Listed here are 11 crystals that contain phosphorus together with their mean nearest-neighbour distances, as calculated in GPAW at the r2SCAN level. No calculation is needed for the mean atomic mass, which is determined by the formula.

| crystal | structure | mean nearest-neighbour distance (Å) | mean atomic mass (u) |
|---|---|---|---|
| In4Sb2AsP | P3m1 | 2.6788 | 101.1 |
| TaNbP2 | P1 | 2.5337 | 84.0 |
| GaRu2P | P2_1 | 2.3431 | 75.7 |
| SrPd2P2 | I4/mmm | 2.5384 | 72.5 |
| Ga5InAs3P3 | Cm | 2.4154 | 65.1 |
| Ga2AsP | Pmn2_1 | 2.3916 | 61.3 |
| ZrVP | Pnma | 2.5219 | 57.7 |
| Ba2LaPO6 | Fm-3m | 2.0499 | 54.1 |
| NiP | Cmcm | 2.2722 | 44.8 |
| Ca3P4 | Fdd2 | 2.5159 | 34.9 |
| BeAl2P2S | P-6m2 | 2.2443 | 26.2 |

The mean nearest-neighbour distance is largest for In4Sb2AsP, at 2.6788 Å, and smallest for Ba2LaPO6, at 2.0499 Å. The mean atomic mass and the mean nearest-neighbour distance tend to go up and down together across the table. Compare ZrVP and GaRu2P: the mean nearest-neighbour distance is larger for ZrVP (2.5219 Å as opposed to 2.3431 Å), yet the mean atomic mass of ZrVP is lower, at 57.7 u against 75.7 u.